Crystals that contain aluminium and their band gaps

Calculations with WC in PySCF 2.15.1 provided the band gaps for the 15 crystals that contain aluminium in the following table. Geometries come from an earlier relaxation with PBEsol. From the formula alone follows the mean atomic mass, so this column is not a calculated result.

| crystal | structure | band gap (eV) | mean atomic mass (u) |
|---|---|---|---|
| AlN | zinc blende | 3.2 | 20 |
| GaAl3N4 | Pm | 3.5 | 26 |
| Sc3AlN4 | P-43m | 2.4 | 27 |
| YAl3N4 | P-43m | 2.3 | 28 |
| AlP | wurtzite | 1.9 | 29 |
| YAl2GaN4 | P-42m | 1.8 | 34 |
| Al2AsP | P-4m2 | 1.2 | 40 |
| La2ScAlO6 | P4/mmm | 2.7 | 45 |
| AlInAsP | P3m1 | 1.1 | 62 |
| Al3RhRu2 | P-3m1 | 0.0 | 64 |
| Al4GaIn5As6P4 | Pm | 0.5 | 66 |
| AlSb | wurtzite | 0.9 | 74 |
| Eu2ZnAl3 | R-3m | 0.0 | 75 |
| Eu2Al3Ga | R-3m | 0.0 | 76 |
| Eu2Al3In | R-3m | 0.0 | 83 |

Where the mean atomic mass is higher, the band gap is in most cases smaller. Compared with AlP, La2ScAlO6 has the higher mean atomic mass (45 u against 29 u), but its band gap, 2.7 eV, is larger than the 1.9 eV of AlP. AlSb and Al3RhRu2 also depart from the tendency. The mean atomic mass of AlSb is higher (74 u versus 64 u), but its band gap of 0.9 eV is larger than the 0.0 eV of Al3RhRu2. Taking only the 5 crystals that contain nitrogen, the mean band gap comes to 2.6 eV. The remaining crystals give 0.8 eV.